## Crystals of space group Amm2: Fermi velocities

For 7 crystals of space group Amm2 we have calculated the Fermi velocities with LDA, using GPAW, and the results are collected in the following table. Before these calculations were made, the crystal structures had been relaxed with a different method, PBE. The mean atomic mass in the table is not a result of the calculations but follows directly from the formula.

| crystal | mean Fermi velocity (×10⁵ m/s) | mean atomic mass (u) |
|---|---|---|
| FeCoB2 | 2.0 | 34.10 |
| Ca2ZnSn | 4.2 | 66.06 |
| CoAuC2 | 2.5 | 69.98 |
| Ga2FeAg | 3.2 | 75.79 |
| Ga2NiAg | 6.9 | 76.50 |
| Ga2CoAg | 5.2 | 76.56 |
| Ca2ZnPt | 4.8 | 85.15 |

The Fermi velocity is highest for Ga2NiAg, where it reaches 6.9 ×10⁵ m/s, and lowest for FeCoB2, where it comes to 2.0 ×10⁵ m/s. The table suggests that the mean atomic mass generally follows the Fermi velocity: crystals whose Fermi velocity is higher mostly have a mean atomic mass that is higher too. The tendency does not hold for Ga2NiAg and Ca2ZnPt. With a higher Fermi velocity (6.9 ×10⁵ m/s against 4.8 ×10⁵ m/s), Ga2NiAg still has a lower mean atomic mass (76.50 u against 85.15 u). If we separate out the 3 crystals that contain gallium, their mean Fermi velocity comes to 5.1 ×10⁵ m/s, compared with 3.4 ×10⁵ m/s for the others.